For 10 crystals of space group I-42m that contain oxygen, we calculated the shear modulus and mean nearest-neighbour distance with MACE-MPA-0 in MACE 0.3.16, and the results are collected below.

<table>
<tr><th>crystal</th><th>shear modulus (GPa)</th><th>mean nearest-neighbour distance (Å)</th></tr>
<tr><td>MgBe3O4</td><td>95.61</td><td>1.7114</td></tr>
<tr><td>Be3CdO4</td><td>77.52</td><td>1.7550</td></tr>
<tr><td>TaNb3Ga4O16</td><td>49.84</td><td>1.9930</td></tr>
<tr><td>Zn2AgBO4</td><td>49.71</td><td>1.7383</td></tr>
<tr><td>Cu2GeO4</td><td>35.75</td><td>1.8365</td></tr>
<tr><td>Ba6SiGeO10</td><td>34.06</td><td>2.1652</td></tr>
<tr><td>Zn3CdO4</td><td>33.27</td><td>2.0328</td></tr>
<tr><td>CaZn3O4</td><td>28.62</td><td>2.0406</td></tr>
<tr><td>Pd4SeO3</td><td>26.13</td><td>2.1381</td></tr>
<tr><td>Ba6AlGaO10</td><td>19.14</td><td>2.2355</td></tr>
</table>

Ba6AlGaO10 has the largest mean nearest-neighbour distance in the table, at 2.2355 Å, while MgBe3O4 has the smallest mean nearest-neighbour distance, at 1.7114 Å. There is a general tendency here: where the shear modulus is higher, the mean nearest-neighbour distance is usually smaller. This does not hold for Ba6SiGeO10 and CaZn3O4. The shear modulus of Ba6SiGeO10 is higher (34.06 GPa against 28.62 GPa), but its mean nearest-neighbour distance of 2.1652 Å is larger than the 2.0406 Å of CaZn3O4.

Bear in mind that such calculations cannot tell us whether each of these crystals can be made, and some exist only on paper.